Computed outward shift of the neighbours and defect formation energy for a set of point defects in crystals that contain tantalum

For 10 point defects in crystals that contain tantalum, the outward shift of the neighbours and defect formation energy given below were obtained from PET-OMat-S calculations performed with UPET.

| crystal | crystal structure | defect | mean outward shift of neighbours (Å) | defect formation energy (eV) |
|---|---|---|---|---|
| TaNb4N5 | P-6m2 | N vacancy (site 3 of 3), cell of 39 atoms | 0.011 | 3.588 |
| ZrTa3C4 | Pm-3m | Ta vacancy, cell of 31 atoms | 0.054 | 4.458 |
| TaNbAl6 | C2/m | Ta-on-Al antisite (next to 8 Al, 1 Nb and 3 Ta), cell of 24 atoms | -0.004 | 1.278 |
| Ta2NbC3 | P-3m1 | Ta-on-Nb antisite, cell of 24 atoms | -0.022 | -0.213 |
| TaNb3AsP3 | Cm | P vacancy (site 3 of 3), cell of 23 atoms | 0.023 | 4.055 |
| TiTa2C3 | I4/mmm | Ti vacancy, cell of 29 atoms | 0.048 | 5.235 |
| Ta6SnPb | Pm-3 | Ta-on-Sn antisite, cell of 32 atoms | -0.047 | 0.157 |
| ZrHfTaSe6 | – | Se vacancy (next to 2 Ta and 1 Zr), sheet, cell of 26 atoms | 0.385 | 2.389 |
| Ti2TaNbAl12 | Pmmm | Ta-on-Al antisite (site 1 of 6), cell of 32 atoms | 0.021 | 0.896 |
| HfTaCN | R3m | N vacancy, cell of 27 atoms | 0.027 | 2.172 |

Among the crystals considered, the Ti vacancy in TiTa2C3 has the highest defect formation energy (5.235 eV) and the Ta-on-Nb antisite in Ta2NbC3 the lowest (-0.213 eV). The defect formation energy tends to be higher where the outward shift of the neighbours is larger, although the trend is not strict. One departure from the trend involves the Se vacancy in ZrHfTaSe6 and the P vacancy in TaNb3AsP3: the Se vacancy in ZrHfTaSe6 has the larger outward shift of the neighbours of the two (0.385 Å versus 0.023 Å) but the lower defect formation energy (2.389 eV versus 4.055 eV).

All defects are neutral, and their energies refer to the exchange of atoms with the pure elements.